For 13 crystals of four elements, the band gaps given below were obtained from LDA calculations performed in CP2K. Before these calculations, all structures were relaxed with r2SCAN. The column for mean atomic mass is derived from the formula and does not depend on the calculations.

| crystal | band gap (eV) | mean atomic mass (u) |
|---|---|---|
| Ti2Ag2SiGe (Pmn2_1) | 0.00 | 68.7 |
| Ni4Sn2BiSb (I4/mmm) | 0.00 | 100.4 |
| GaAsTeS2 (Imm2) | 0.00 | 67.3 |
| AlIn2B2Sb5 (C222_1) | 0.00 | 88.7 |
| ZnCuGe2O6 (R3) | 0.00 | 37.0 |
| ScZrAg3Hg3 (Pm) | 0.00 | 132.7 |
| V4Fe4BiSb3 (P-43m) | 0.24 | 83.5 |
| Al2GaInSb4 (Cm) | 0.26 | 90.7 |
| AlGa2InP4 (P3m1) | 0.90 | 50.6 |
| YScIn2N4 (I-4m2) | 1.09 | 52.4 |
| InGaZnO4 (R3m) | 1.13 | 44.8 |
| Sc2Al3B3N8 (Pm) | 2.01 | 19.7 |
| Zr2TiGeO8 (Cm) | 2.83 | 35.9 |

- For the 3 crystals that contain oxygen, the band gap averages 1.32 eV. The other crystals average 0.45 eV.
- For the majority of entries, a larger band gap is accompanied by a lower mean atomic mass.
- Al2GaInSb4 and ZnCuGe2O6 run counter to this trend. The band gap is 0.26 eV for Al2GaInSb4 and 0.00 eV for ZnCuGe2O6, whereas the mean atomic mass is 90.7 u and 37.0 u, so that the mean atomic mass of Al2GaInSb4 is higher despite its larger band gap.

With LDA, calculated band gaps generally fall below the measured values.